The table lists maximum gap near the Fermi level, change in volume per atom and distance to the site's neighbours for 9 arsenic-doped crystals, calculated with r2SCAN+D3(BJ) in the unnamed plane-wave code.

| crystal | crystal structure | defect | max. gap near the Fermi level (eV) | change in volume (%) | mean distance to neighbours (Å) |
|---|---|---|---|---|---|
| Bi3Sb3Te5Se4 | P1 | As-doped, cell of 30 atoms | 0.4 | -1.51 | 2.804 |
| Bi2Sb2Te3Se3 | R3m | As-doped, cell of 40 atoms | 0.2 | -1.83 | 2.740 |
| BiSbTeSe2 | R3m | As-doped, cell of 35 atoms | 0.4 | -1.60 | 2.718 |
| Cd2SeS | P-4m2 | As-doped, cell of 32 atoms | 1.0 | 0.60 | 2.577 |
| WMoSe2S2 | P3m1 | As-doped, cell of 48 atoms | 0.6 | -0.43 | 2.536 |
| HfNb3O6 | R-3 | As-doped, cell of 40 atoms | 0.7 | 2.13 | 2.502 |
| Ga8Se5S3 | P3m1 | As-doped, cell of 48 atoms | 0.9 | -0.01 | 2.401 |
| AlCuSeS | Cm | As-doped, −2.25% biaxial strain in the (11-20) plane, cell of 36 atoms | 0.8 | -0.25 | 2.398 |
| ZnGa2O4 | spinel | As-doped, cell of 28 atoms | 1.5 | 2.47 | 2.123 |

A larger change in volume per atom generally goes with a larger maximum gap near the Fermi level here, though not in every case. Not every pair fits. Although the change in volume per atom of As-doped HfNb3O6 is larger than that of As-doped Ga8Se5S3 (2.13 %, -0.01 %), its maximum gap near the Fermi level, 0.7 eV, is smaller than the 0.9 eV of As-doped Ga8Se5S3. Averaged over the 3 crystals that contain tellurium, the change in volume per atom is -1.65 %, against 0.75 % for the rest.